Poisson's ratio, Young's modulus and Debye temperature across crystals that contain indium

The table holds calculated Poisson's ratio, Young's modulus and Debye temperature for 14 crystals that contain indium. All runs used PBEsol in VASP.

```
crystal,structure,Poisson's ratio,Young's modulus (GPa),elastic Debye temperature (K)
Y3InN4,Cmmm,0.243,260.84,550.50
GaIn2N3,P-3m1,0.288,243.96,499.61
Y2AlInN4,P-4m2,0.345,117.69,392.01
AlIn3P4,I-42m,0.288,90.90,330.40
AlGaIn2As3P,Pmm2,0.278,87.75,301.64
Ga3InSbAs2P,Pmm2,0.258,92.38,299.98
In2NiS4,spinel,0.334,68.69,280.73
AlIn2SbAs2,Cm,0.286,69.93,249.82
GaInSb2,R3m,0.283,60.25,214.51
In4Sb2AsP,P3m1,0.307,57.31,212.71
In2AgAsSe2,I-4m2,0.356,47.03,193.11
InAgSe2,I-42d,0.378,39.42,175.43
In3AuSb2Te2,P-4m2,0.334,45.83,169.31
LiIn2AgTe4,I-4,0.338,32.52,156.41
```

Crystals with a higher Young's modulus mostly have a higher Debye temperature as well, though not in every case. I note an exception in Ga3InSbAs2P and AlIn3P4. The Young's modulus is 92.38 GPa for Ga3InSbAs2P and 90.90 GPa for AlIn3P4, and the Debye temperature is 299.98 K and 330.40 K, so the Debye temperature of Ga3InSbAs2P is lower. The Debye temperature is highest for Y3InN4 and lowest for LiIn2AgTe4, at 550.50 K and 156.41 K respectively.